Each of the 9 crystals that contain germanium below appears with its density and band gap. The values come from calculations with AM05 in SIESTA.

| crystal | structure | density (g/cm³) | band gap (eV) |
|---|---|---|---|
| GeSn3O8 | R3m | 2.8 | 1.11 |
| WSiGe2O8 | P3m1 | 3.0 | 0.00 |
| SiGe | zinc blende | 3.8 | 0.63 |
| CsGeBr3 | cubic perovskite | 4.4 | 0.50 |
| SiGe2Pb | Pmm2 | 5.9 | 0.00 |
| ZnGeN2 | P3m1 | 5.9 | 0.00 |
| CoNi3Si2Ge2 | Pm | 7.3 | 0.00 |
| Ta2V2Si7Ge | Imm2 | 7.4 | 0.00 |
| VGeSn | Fdd2 | 7.9 | 0.00 |

At the top of the range in density stands VGeSn with 7.9 g/cm³. At the bottom stands GeSn3O8 with 2.8 g/cm³. A higher density usually goes with a smaller band gap, although the trend is not strict. Compare CsGeBr3 with WSiGe2O8: the density of CsGeBr3, 4.4 g/cm³, exceeds that of WSiGe2O8, 3.0 g/cm³, yet the band gap of CsGeBr3, 0.50 eV, is larger than the 0.00 eV of WSiGe2O8.